### Exercise: comparing longitudinal speed of sound and Debye temperature across crystals of three elements

The table below lists the longitudinal speed of sound and Debye temperature of 15 crystals of three elements, all calculated with PET-OMat-S in UPET.

```
crystal       structure  longitudinal speed of sound (km/s)  elastic Debye temperature (K)
Nb4CN4             I4/m                                 7.3                            581
AlMo3C2        P6_3/mmc                                 6.8                            532
Al4NiRu3          Im-3m                                 6.7                            528
VMoH                 Cm                                 6.2                            441
Al4As3P            P3m1                                 6.1                            412
Mn3Fe3Ge2          Pmmn                                 6.1                            471
BeWO4             F-43m                                 5.9                            353
PdRuSi2          P4/mmm                                 5.4                            311
HfNiN2         I4_1/amd                                 4.9                            377
ScAuSn     half-Heusler                                 4.0                            250
GaCuAg             P3m1                                 3.7                            209
Zr2HfO6              C2                                 3.6                            194
MgCd2Te3          I-4m2                                 3.2                            163
KNa2Bi          Heusler                                 2.7                            163
In2Au2Bi           P3m1                                 2.3                             81
```

On the whole, a higher longitudinal speed of sound goes with a higher Debye temperature in this table. Not every pair follows this. Although VMoH has a higher longitudinal speed of sound than Mn3Fe3Ge2 (6.2 km/s against 6.1 km/s), its Debye temperature is lower (441 K against 471 K). Of the crystals in the table, 3 contain aluminium. Their mean longitudinal speed of sound is 6.5 km/s, compared with 4.6 km/s for all the others. The highest longitudinal speed of sound in the table is that of Nb4CN4, at 7.3 km/s. At the other end stands In2Au2Bi, with 2.3 km/s.